# Calculated net spin moment per atom and mean nearest-neighbour distance for films with (111) faces

Here we turn to 9 films with (111) faces. Their net spin moment per atom and mean nearest-neighbour distance, as calculated with PBEsol in VASP, are listed in the table that follows.

| crystal | crystal structure | film | net moment per atom (μB) | mean nearest-neighbour distance (Å) |
|---|---|---|---|---|
| Ni2Au(111) | – | 7 Å, Ni at the surface | 0.445 | 2.592 |
| FeCo3(111) | Cu3Au type | 4.0 Å | 1.895 | 2.386 |
| Fe7Ni2(111) | – | 7 Å, Ni at the surface | 2.157 | 2.350 |
| Ni(111) | fcc | 14.0 Å | 0.618 | 2.435 |
| GdPd3(111) | Cu3Au type | 7.1 Å | 1.765 | 2.828 |
| Co3Au(111) | Cu3Au type | 8.4 Å | 1.318 | 2.444 |
| Fe(111) | bcc | 10.5 Å | 2.250 | 2.351 |
| Fe3W(111) | Cu3Au type | 6.2 Å | 0.779 | 2.488 |
| Co(111) | fcc | 12.0 Å | 1.636 | 2.406 |

We can see a general tendency here: where the net spin moment per atom is larger, the mean nearest-neighbour distance is mostly smaller. The tendency does not hold for GdPd3(111) and Ni(111). With a larger net spin moment per atom (1.765 μB against 0.618 μB), GdPd3(111) still has a larger mean nearest-neighbour distance (2.828 Å against 2.435 Å). In the table, GdPd3(111) has the largest mean nearest-neighbour distance and Fe7Ni2(111) the smallest, with values of 2.828 Å and 2.350 Å respectively.